# Calculated distance to the site's neighbours and change in volume per atom of point defects in crystals that contain oxygen

The table lists distance to the site's neighbours and change in volume per atom for 14 point defects in crystals that contain oxygen, calculated with WC in SIESTA.

```
crystal     crystal structure                                               defect  mean distance to neighbours (Å)  change in volume (%)
ZrTi2O                   Cmmm                                                25% W                           3.0207                  -4.0
HfTi3O8                  Cmmm                            V-doped, cell of 24 atoms                           1.9303                  -0.8
BaPbO3                 I4/mcm                                              16.7% F                           2.4031                   5.4
Mg3ZnO4                    Cm  8.33% Al, −1.5% biaxial strain in the (11-20) plane                           1.8163                   0.1
LiNbO3                    R3c                                               25% Ru                           2.1038                   0.1
Hf4S7O                     P1                                             14.3% Cl                           2.6402                   0.1
SrNi4O8                  R-3m                                               25% Co                           1.8793                  -2.8
La3Si2N3O4               Immm                                                25% F                           2.6667                   4.2
SiO2                       C2                           Ga-doped, cell of 24 atoms                           1.8443                  -1.2
K2CaC2O6                 R-3m                           Ba-doped, cell of 44 atoms                           2.7778                  -0.2
MgZnO2                 Pmc2_1                                             12.5% Ga                           1.9076                   1.1
LiLaSO                 P4/nmm                                             12.5% Hf                           2.0522                  -2.1
SrTiO3       cubic perovskite                           Bi-doped, cell of 40 atoms                           2.7253                   0.1
Ta3VO10                    Pm                                                10% N                           1.9745                   1.0
```

Sorted by change in volume per atom, the crystals show no clear pattern in distance to the site's neighbours.